The minimum direct gaps given here for 10 crystals of space group Pnma came from r2SCAN calculations run in VASP. The structures used here had first been relaxed with PBEsol. The mean atomic mass was worked out from the formula and was not part of the computed results.

```
crystal  mean atomic mass (u)  minimum direct gap (eV)
SrF2                     41.9                    8.233
PbF2                     81.7                    5.018
CsPbCl3                  89.3                    3.899
TiSO5                    22.8                    2.598
CsPbI3                  144.2                    2.884
BaCl2                    69.4                    5.540
Na2S                     26.0                    2.949
HfPbO3                   86.7                    3.166
CsPbBr3                 116.0                    3.364
CaTiO3                   27.2                    2.891
```

At the two ends of the range of minimum direct gap stood SrF2 with 8.233 eV and TiSO5 with 2.598 eV. The table showed no evident trend linking the mean atomic mass to the minimum direct gap. For the series CsPbCl3 3.899 eV, CsPbBr3 3.364 eV, CsPbI3 2.884 eV, where one element was replaced by the next heavier one in its group each time, the minimum direct gap fell throughout. The 3 crystals that contain oxygen had a mean minimum direct gap of 2.885 eV, the others one of 4.555 eV.